This table collects effective electron mass, electron affinity and energy above the bulk for 7 single layers, each calculated with optB88-vdW in CP2K.

| crystal | electron mass (mₑ) | electron affinity (eV) | energy above the bulk (J/m²) |
|---|---|---|---|
| Ti2CO2 | 0.48 | 6.0 | 0.54 |
| ZrNCl | 0.57 | 5.1 | 0.32 |
| ZrIN | 0.61 | 4.7 | 0.32 |
| PbBi2Te4 | 0.10 | 4.6 | 0.37 |
| CdI2 | 0.54 | 3.9 | 0.24 |
| AlCl3 | 1.68 | 2.7 | 0.29 |
| CdH2O2 | 0.41 | 2.2 | 0.60 |

The effective electron mass is largest for AlCl3 and smallest for PbBi2Te4, at 1.68 mₑ and 0.10 mₑ respectively. As a rule, the entries with a larger effective electron mass are those with a lower energy above the bulk. ZrIN and CdI2 go against this: ZrIN has the larger effective electron mass of the two (0.61 mₑ against 0.54 mₑ), yet its energy above the bulk is higher, 0.32 J/m² against 0.24 J/m².